The table lists the band gap and effective hole mass of 8 crystals of four elements, as calculated with PBEsol+U in Quantum ESPRESSO 7.5. The geometries were taken from an earlier relaxation with PBE.

```
crystal     structure  band gap (eV)  hole mass (mₑ)
ZrTiPb2O6        Imm2            2.7            0.54
MgZn2CdO4          Pm            0.8            0.57
ZrHfPb2O6        P4mm            2.2            0.61
TiSnPb2O6        Imm2            2.4            0.70
HfTiPb2O6        P4mm            2.4            0.55
Ba2SrTi3O9       P4mm            2.0            1.25
Ti2GePbO6        I4mm            2.1            0.84
HfTiPb2O6        Imm2            2.7            0.55
```

Values of effective hole mass extend from 0.54 mₑ, calculated for ZrTiPb2O6, up to 1.25 mₑ, calculated for Ba2SrTi3O9. A larger band gap is in general accompanied by a smaller effective hole mass. An exception is formed by TiSnPb2O6 and MgZn2CdO4: TiSnPb2O6 has the larger band gap (2.4 eV against 0.8 eV), yet its effective hole mass is larger (0.70 mₑ against 0.57 mₑ). For the 3 crystals that contain hafnium, the mean effective hole mass amounts to 0.57 mₑ. For all others it is 0.78 mₑ. It cannot be concluded from these calculations that all of the crystals can be made. Some exist only on paper.